Table of calculated lattice parameter a and density for crystals of space group Pm-3

For 7 crystals of space group Pm-3, the lattice parameter a and density were calculated with PBE using VASP 6.6.1. The results are collected in the following table. Unlike the other columns, the mean atomic mass is derived from the formula alone and was not calculated.

| crystal | a (Å) | mean atomic mass (u) | density (g/cm³) |
|---|---|---|---|
| CaB6 | 4.651 | 14.99 | 1.7 |
| Mg6ZrN | 5.473 | 31.38 | 2.5 |
| SrScH6 | 4.160 | 17.33 | 3.2 |
| NaRhH6 | 3.969 | 16.49 | 3.5 |
| PdB6 | 3.899 | 24.47 | 4.8 |
| Zr6RuGe | 5.446 | 90.13 | 7.4 |
| Hf7S | 5.537 | 160.19 | 12.5 |

In general, the density is higher where the mean atomic mass is higher, with some exceptions. Not every pair follows the trend, however. Mg6ZrN has a higher mean atomic mass than NaRhH6, with 31.38 u compared with 16.49 u, but its density of 2.5 g/cm³ is lower than the 3.5 g/cm³ of NaRhH6. The lower density of Mg6ZrN compared with NaRhH6, despite its heavier atoms, follows from its volume per atom of 20.49 Å³, which exceeds the 7.82 Å³ of NaRhH6. No crystal in the table exceeds the density of Hf7S, which is 12.5 g/cm³, and none falls below that of CaB6, which is 1.7 g/cm³.